**Table of volume per atom, band gap, formation energy and density of states near the Fermi level for crystals that contain strontium**

The table below lists the volume per atom, band gap, formation energy and density of states near the Fermi level of 7 crystals that contain strontium, calculated with r2SCAN in VASP 6.6.1.

```
crystal     structure  volume per atom (Å³)  band gap (eV)  formation energy (eV/atom)  DOS within 0.2 eV of the Fermi level (states/eV per atom)
SrMg3        P6_3/mmc                30.100          0.000                     −0.0015                                                       0.66
SrCd2Si2        P-3m1                25.413          0.000                     −0.0321                                                       0.62
Sr2PdS3          Immm                24.039          0.000                     −1.7033                                                       0.29
BaSrNb2O6      P4/mmm                13.470          0.000                     −3.1575                                                       0.26
BaSrTiNbO6       Pmmm                12.951          0.000                     −3.3268                                                       0.22
Sr2TiTaO6      P4/mmm                12.638          0.000                     −3.3675                                                       0.21
Sr2OsGeO6       Fm-3m                11.815          0.000                     −2.1545                                                       0.34
```

In terms of volume per atom, SrMg3 comes out on top with 30.100 Å³, and Sr2OsGeO6 at the bottom with 11.815 Å³. Formation energy and volume per atom follow each other loosely: the crystals with a higher formation energy are mostly those with a larger volume per atom. A counterexample is given by Sr2OsGeO6 and BaSrTiNbO6. Although Sr2OsGeO6 has the higher formation energy (−2.1545 eV/atom against −3.3268 eV/atom), a smaller volume per atom is obtained for it (11.815 Å³ against 12.951 Å³). Of the crystals listed, 4 contain oxygen. Their mean volume per atom is 12.719 Å³, against 26.517 Å³ for the remainder.